### Computed density and volume per atom for a set of crystals that contain oxygen

For 12 crystals that contain oxygen, the density and volume per atom listed here were calculated with MACE-MPA-0, using MACE. Only the mean atomic mass was not calculated, since it follows directly from the formula.

```
crystal              density (g/cm³)  mean atomic mass (u)  volume per atom (Å³)
Li2Co3SbO8 (R-3m)               5.16                 31.46                  10.1
Mg2TiGeO6 (P4/mmm)              4.06                 26.51                  10.8
HfTiV2O8 (P1)                   5.75                 38.02                  11.0
MgTi2O5 (Cmcm)                  3.54                 25.00                  11.7
InCuO2 (P4mm)                   6.50                 52.59                  13.4
HfNbGe2O6 (P4/mmm)              6.22                 51.27                  13.7
Sr2ZrTiO6 (Pmm2)                4.94                 41.03                  13.8
Ba2ZrNbO6 (Fm-3m)               6.20                 55.48                  14.9
BaSiO3 (P2_12_12_1)             4.21                 42.68                  16.8
Bi2O3 (P-4b2)                   8.20                 93.19                  18.9
SnPb5O8 (P4_22_12)              7.95                 91.62                  19.1
La4Te3SO4 (Cm)                  6.36                 86.21                  22.5
```

Of the crystals listed, La4Te3SO4 has the largest volume per atom, 22.5 Å³, and Li2Co3SbO8 the smallest, 10.1 Å³. As a rule, the mean atomic mass tends to be higher where the volume per atom is larger. For MgTi2O5, the volume per atom of 11.7 Å³ exceeds the 10.1 Å³ of Li2Co3SbO8, yet its mean atomic mass is lower, 25.00 u against 31.46 u, contrary to the trend. Sr2ZrTiO6 and InCuO2 likewise run against the tendency, since Sr2ZrTiO6 combines a larger volume per atom (13.8 Å³ versus 13.4 Å³ for InCuO2) with a mean atomic mass of 41.03 u, which is lower than the 52.59 u found for InCuO2.